### Table of maximum shift of a host atom, outward shift of the neighbours and defect formation energy for point defects in crystals that contain germanium

Each row of the table is one of 11 point defects in crystals that contain germanium, with its maximum shift of a host atom, outward shift of the neighbours and defect formation energy as obtained from PET-OMat-S calculations in UPET.

| crystal | crystal structure | defect | max. shift of a host atom (Å) | mean outward shift of neighbours (Å) | defect formation energy (eV) |
|---|---|---|---|---|---|
| Si3GeSn2N8 | Pm | Si vacancy (site 2 of 3), cell of 27 atoms | 0.43 | 0.27 | 9.126 |
| Ti4Pt4SiGe3 | Amm2 | Ti vacancy (site 2 of 3), cell of 23 atoms | 0.03 | 0.01 | 3.729 |
| Si4Ge | I-4m2 | Si vacancy (site 2 of 5), cell of 49 atoms | 0.32 | −0.31 | 3.576 |
| Si7Ge5 | P3m1 | Si vacancy (site 4 of 7), cell of 47 atoms | 0.48 | −0.11 | 3.196 |
| MnCo2Ge | Heusler | Ge-on-Co antisite, cell of 32 atoms | 0.14 | 0.08 | 2.323 |
| SiGe5N8 | Pm | N vacancy (site 7 of 8), cell of 27 atoms | 0.10 | −0.09 | 2.307 |
| Si8GeC3 | Cm | C vacancy (site 2 of 3), cell of 35 atoms | 0.64 | 0.54 | 0.995 |
| NbWSi3Ge | Pm | Ge-on-Si antisite (next to 4 Ge, 3 Nb, 1 Si and 2 W), cell of 24 atoms | 0.03 | 0.02 | 0.454 |
| SiGe5 | Cm | Ge-on-Si antisite, +1.5% biaxial strain in the (11-20) plane, cell of 24 atoms | 0.05 | 0.04 | −0.007 |
| GeSb2Te4 | R-3m | Ge-on-Te antisite (next to 3 Sb and 3 Te), cell of 28 atoms | 0.23 | −0.15 | −0.064 |
| Cr6CdGe | Pm-3 | Ge-on-Cd antisite, cell of 32 atoms | 0.08 | −0.08 | −2.624 |

In this table, the outward shift of the neighbours and the defect formation energy show no clear relation to each other. At 0.54 Å, the outward shift of the neighbours of the C vacancy in Si8GeC3 is the largest in this set, while the Si vacancy in Si4Ge has the smallest outward shift of the neighbours, −0.31 Å. Defect energies in this workflow are for neutral defects, where atoms are exchanged with the pure elements.